Table of volume per atom, band gap on the k-point mesh and maximum atomic spin moment: crystals that contain cobalt

For 9 crystals that contain cobalt, the volume per atom, band gap on the k-point mesh and maximum atomic spin moment given here were computed at the PBE+U level using VASP 6.6.1. Zero stands for any gap under 0.1 eV.

```
crystal,volume per atom (Å³),gap on the k-point mesh (eV),max. spin moment of an atom (μB)
Ba5Cr3Co2O14 (P1),14.84,1.0,2.6
Ta2Co4O9 (P-3c1),11.18,2.2,2.7
V2CoP4O14 (P-1),12.09,2.0,2.8
RbCoCu2O3 (Pnma),19.52,0.9,2.9
Sr5CrCo2O10 (Cm),14.42,0.6,2.9
VMnCoO4 (C2/m),12.25,1.6,4.6
Gd6CoPt7 (R-3),21.22,0.0,6.9
GdCo12Cu (Fm-3c),12.55,0.0,7.0
LaGd2Co2 (R-3),23.32,0.0,7.0
```

There is a general tendency for the maximum atomic spin moment to decrease as the band gap on the k-point mesh increases, with some departures from it. One departure concerns V2CoP4O14 and Ba5Cr3Co2O14. The band gap on the k-point mesh is 2.0 eV for V2CoP4O14 and 1.0 eV for Ba5Cr3Co2O14, while the maximum atomic spin moment is 2.8 μB and 2.6 μB respectively, so the maximum atomic spin moment of V2CoP4O14 is larger despite the larger band gap on the k-point mesh.